# Crystals that contain copper and their calculated Fermi velocity, density and volume per atom

The Fermi velocity, density and volume per atom given below for 11 crystals that contain copper come from calculations with r2SCAN+rVV10 in the unnamed code.

\begin{tabular}{lrrr}
\hline
crystal & mean Fermi velocity (×10⁵ m/s) & density (g/cm³) & volume per atom (Å³) \\
\hline
NiCu (R-3m) & 4.084 & 9.468 & 10.720 \\
VCoCu (Imm2) & 3.454 & 8.517 & 11.271 \\
TiAlNiCu (F-43m) & 3.301 & 6.395 & 12.793 \\
CuPd (CsCl type) & 3.432 & 10.814 & 13.050 \\
Al2CuIr (Heusler) & 8.510 & 9.724 & 13.223 \\
TiCu (P4/nmm) & 3.928 & 6.624 & 13.964 \\
CoCuAgSn (Pmmm) & 3.893 & 9.954 & 14.558 \\
Al2CuAg (P-6m2) & 9.127 & 6.355 & 14.723 \\
InCuPd2 (I4/mmm) & 10.756 & 10.812 & 15.021 \\
CuAg3 (I4/mmm) & 13.090 & 10.303 & 15.599 \\
CuGeAsTe (R3m) & 4.503 & 5.808 & 24.207 \\
\hline
\end{tabular}

Of all the crystals listed, CuAg3 has the highest Fermi velocity (13.090 ×10⁵ m/s) and TiAlNiCu the lowest (3.301 ×10⁵ m/s). As a rule, though not in every case, the crystals with a higher Fermi velocity are also those with a larger volume per atom.

NiCu and CuPd run against this tendency. Although the Fermi velocity of NiCu is higher, 4.084 ×10⁵ m/s as against 3.432 ×10⁵ m/s, its volume per atom (10.720 Å³) is smaller than that of CuPd (13.050 Å³). Averaged over the 3 crystals that contain silver, the Fermi velocity is 8.703 ×10⁵ m/s, whereas the remaining crystals average 5.246 ×10⁵ m/s.